## Table of minimum direct gap, electron affinity and ionisation energy for films with (11-20) faces

This entry collects 12 films with (11-20) faces. For each one I list the minimum direct gap, electron affinity and ionisation energy, calculated in VASP at the HSE03 level. The crystal structures had been relaxed with PBEsol before these calculations.

| crystal | crystal structure | film | minimum direct gap (eV) | electron affinity (eV) | ionisation energy (eV) |
|---|---|---|---|---|---|
| BeSiP2(11-20) | – | 11 Å, P at the surface | 1.379 | 4.97 | 5.583 |
| AlIn2Sb2As(11-20) | P3m1 | 6.6 Å | 0.843 | 4.55 | 5.133 |
| GaInSb2(11-20) | P3m1 | 6.7 Å | 1.347 | 4.31 | 5.178 |
| CdHgSeS(11-20) | R3m | 6.4 Å | 1.813 | 4.18 | 5.997 |
| Al2AsP(11-20) | R3m | 7.9 Å | 2.056 | 4.18 | 5.901 |
| In2CS(11-20) | P3m1 | 3.8 Å | 2.118 | 3.78 | 5.409 |
| GeSnTeSe(11-20) | R3m | 4.2 Å | 1.236 | 3.75 | 4.880 |
| Al4GaP5(11-20) | R3m | 3.9 Å | 2.832 | 3.62 | 6.316 |
| Al3As2P(11-20) | P3m1 | 4.0 Å | 2.747 | 3.58 | 6.117 |
| Si3Ge2Sn(11-20) | P3m1 | 8.1 Å, H-capped | 1.620 | 3.25 | 4.870 |
| MgZnO2(11-20) | P3m1 | 8.2 Å | 3.371 | 3.21 | 6.568 |
| Tl3IBr2(11-20) | P-6m2 | 6.8 Å | 2.730 | 2.87 | 5.560 |

On the whole the ionisation energy goes up with the minimum direct gap, with some exceptions. One exception is Tl3IBr2(11-20): its minimum direct gap is larger than that of CdHgSeS(11-20) (2.730 eV against 1.813 eV), yet its ionisation energy is lower (5.560 eV against 5.997 eV). The same kind of break shows up for In2CS(11-20) and BeSiP2(11-20). With 2.118 eV, In2CS(11-20) has a larger minimum direct gap than BeSiP2(11-20) with 1.379 eV, but In2CS(11-20) ends up with the lower ionisation energy, 5.409 eV versus 5.583 eV.